## Table of formation energy, maximum zone-centre phonon frequency without LO shift, volume per atom and minimum optical phonon frequency for crystals of space group R3m

Entries: 14 crystals of space group R3m. For each, formation energy, maximum zone-centre phonon frequency without LO shift, volume per atom and minimum optical phonon frequency as calculated with PBEsol (unnamed code).

```
crystal     formation energy (eV/atom)  max. phonon at Γ, no LO shift (cm⁻¹)  volume per atom (Å³)  min. optical phonon at Γ (cm⁻¹)
Ga7As6P                          −0.32                                   359                22.276                             35.1
In2AsP                           −0.19                                   319                26.762                             36.3
Hg5Te2Se3                        −0.17                                   169                31.064                             15.3
Al2GaInP4                        −0.42                                   456                21.539                             51.4
Li4CuAuSb2                       −0.49                                   382                16.228                             41.1
NbRuCN                           −0.34                                   753                10.508                            187.3
Hf4TiC2N3                        −1.54                                   680                11.355                             84.2
Sr2HgPt                          −0.52                                   138                34.805                             48.8
CdHgTeS                          −0.27                                   257                29.543                             23.2
CuAgSn                            0.16                                   191                17.801                             65.2
TaWMoC2                          −0.17                                   666                11.827                            101.6
GePb2C                            1.02                                   444                24.662                             38.5
Al2GaInBP5                       −0.24                                   705                19.527                             48.2
Ca2ClF3                          −3.55                                   374                16.524                             96.5
```

Sr2HgPt has the largest volume per atom in the table, 34.805 Å³. NbRuCN has the smallest, 10.508 Å³. Crystals with a higher minimum optical phonon frequency mostly have a smaller volume per atom. Sr2HgPt vs Ga7As6P: the minimum optical phonon frequency of Sr2HgPt is higher (48.8 cm⁻¹ vs 35.1 cm⁻¹), its volume per atom larger (34.805 Å³ vs 22.276 Å³). Contrary to the trend. Similar minimum optical phonon frequency, different volume per atom: Sr2HgPt (48.8 cm⁻¹, 34.805 Å³) and Al2GaInBP5 (48.2 cm⁻¹, 19.527 Å³). Mean volume per atom: 31.804 Å³ for the 3 crystals that contain mercury, 18.092 Å³ for the others.

Caveat: some of these crystals exist only on paper, and calculations of this kind do not show which of them can be made.